**Calculated ionisation energy and band gap for films with (10-10) faces**

The table lists ionisation energy and band gap for 9 films with (10-10) faces. We compute every value with HSEsol, running VASP 6.6.1. Before these calculations, we relax the crystal structures with a different method, PBEsol.

```
crystal           crystal structure                     film  ionisation energy (eV)  band gap (eV)
C(10-10)                   P6_3/mmc          8.7 Å, H-capped                     3.7           2.88
GaSb(10-10)                wurtzite                   14.9 Å                     4.9           0.94
InSb(10-10)                       –  12 Å, Sb at the surface                     5.0           1.16
Al6SeC3S2(10-10)               P31m                    5.2 Å                     5.0           1.55
Si(10-10)                  P6_3/mmc          6.6 Å, H-capped                     5.1           1.72
In3Sb2As(10-10)                   –  12 Å, As at the surface                     5.2           1.07
In3Sb2P(10-10)                    –   12 Å, P at the surface                     5.3           0.95
InN(10-10)                 wurtzite                    9.2 Å                     5.8           1.01
ZnO(10-10)                 wurtzite                   11.2 Å                     7.0           2.42
```

If we scan the band gap column, C(10-10) comes out on top and GaSb(10-10) ends up at the bottom. In this table, band gap and ionisation energy don't track each other in any clear way.